**Calculated elastic constant C12 and lattice parameter a of crystals of space group I-4 that contain oxygen**

The table below lists the elastic constant C12 and lattice parameter a of 14 crystals of space group I-4 that contain oxygen, all calculated with MACE-MPA-0+D3(BJ) in MACE.

| crystal | C12 (GPa) | a (Å) |
|---|---|---|
| Mg4NbAlO8 | 85.3 | 7.19 |
| Al4As3PO16 | 1.4 | 7.17 |
| Al2AsPO8 | -0.3 | 7.14 |
| Zn4SiGeO8 | 107.8 | 7.13 |
| Al4AsP3O16 | -1.4 | 7.09 |
| SnSiO4 | -5.8 | 5.26 |
| Zr2HfSnO8 | 130.5 | 5.12 |
| Zr2SiPbO8 | 255.0 | 5.06 |
| ErYV2O8 | 116.5 | 5.06 |
| SnCO4 | 12.9 | 4.92 |
| ZrHfGe2O8 | 152.7 | 4.90 |
| Zr2TiSiO8 | 203.5 | 4.89 |
| Hf2SiGeO8 | 172.8 | 4.82 |
| LuTaSi2O8 | 176.0 | 4.73 |

There is a rough trend in the table: a larger lattice parameter a mostly comes with a lower elastic constant C12. Take Mg4NbAlO8 (lattice parameter a 7.19 Å, elastic constant C12 85.3 GPa) and SnSiO4 (lattice parameter a 5.26 Å, elastic constant C12 -5.8 GPa). The first has the larger lattice parameter a, but its elastic constant C12 is higher, which goes against the trend. Split the table in two: the 3 crystals that contain phosphorus average -0.1 GPa in elastic constant C12, and the rest average 127.9 GPa.